### Films with (010) faces compared by band gap, electron affinity and ionisation energy

Listed below are 9 films with (010) faces together with their band gap, electron affinity and ionisation energy, as calculated in GPAW at the HSE06@PBE level. Before these calculations, the structures were relaxed using r2SCAN, which is not the method used for the values here.

| crystal | crystal structure | film | band gap (eV) | electron affinity (eV) | ionisation energy (eV) |
|---|---|---|---|---|---|
| KCSN(010) | Pbcm | 9.9 Å | 5.306 | 1.35 | 6.7 |
| CaCl2(010) | Pnnm | 12.8 Å | 6.719 | 2.09 | 8.8 |
| AlGaInP3(010) | Cm | 3.9 Å | 2.777 | 3.39 | 6.2 |
| MgCdHgTe3(010) | Imm2 | 6.9 Å | 2.025 | 3.63 | 5.7 |
| ZnSnAsP(010) | Cc | 4.1 Å | 1.644 | 3.99 | 5.6 |
| MgZn2O3(010) | Imm2 | 19.4 Å | 3.308 | 4.28 | 7.6 |
| Zn2SnO4(010) | Pbam | 9.7 Å | 3.268 | 4.33 | 7.6 |
| SiGeO4(010) | Pc | 14.2 Å | 4.946 | 4.42 | 9.4 |
| HfGeO4(010) | Cmmm | 13.3 Å | 3.223 | 5.44 | 8.7 |

- Of the crystals listed, CaCl2(010) has the largest band gap (6.719 eV) and ZnSnAsP(010) the smallest (1.644 eV).
- As a general trend, a crystal with a larger band gap tends to have a higher ionisation energy too.
- Compare KCSN(010) with HfGeO4(010). The band gap is 5.306 eV for KCSN(010) and 3.223 eV for HfGeO4(010), so KCSN(010) has the larger band gap, but its ionisation energy is lower: 6.7 eV against 8.7 eV.
- Of the crystals in the table, 3 contain zinc. Their band gap averages 2.740 eV, against 4.166 eV for the others.